The table below gives density of states near the Fermi level and work function for 9 films that contain germanium. All values were obtained from BLYP calculations carried out in VASP. Relaxation of the crystal structures had been carried out earlier, with PBEsol.

```
crystal,crystal structure,film,DOS within 0.2 eV of the Fermi level (states/eV per atom),work function (eV)
TaGe2(0001),P6_222,6.7 Å,0.95,4.0
SnGeSiC(11-20),R3m,5.6 Å,0.45,4.5
NiPdGe2(010),Pmc2_1,12.0 Å,0.47,4.0
Cu2GeSe2S(010),Imm2,11.5 Å,0.19,4.6
SiGeP2(010),Cm,8.6 Å,0.25,4.7
TiSiGe(110),F222,8.4 Å,0.57,3.7
CoGe(110),C2/m,10.6 Å,0.76,4.4
HfPtGe2(100),Pmn2_1,7.6 Å,0.56,4.1
MoSiGe(110),I4mm,6.9 Å,0.70,3.8
```

The work function and the density of states near the Fermi level broadly move in opposite directions: a larger work function usually goes with a lower density of states near the Fermi level. TaGe2(0001) runs against this trend. Its work function is larger than that of TiSiGe(110) (4.0 eV against 3.7 eV), yet its density of states near the Fermi level is higher (0.95 states/eV per atom against 0.57 states/eV per atom). A further exception is found for CoGe(110) and NiPdGe2(010): CoGe(110) has the larger work function (4.4 eV against 4.0 eV), yet its density of states near the Fermi level of 0.76 states/eV per atom is higher than the value of 0.47 states/eV per atom for NiPdGe2(010).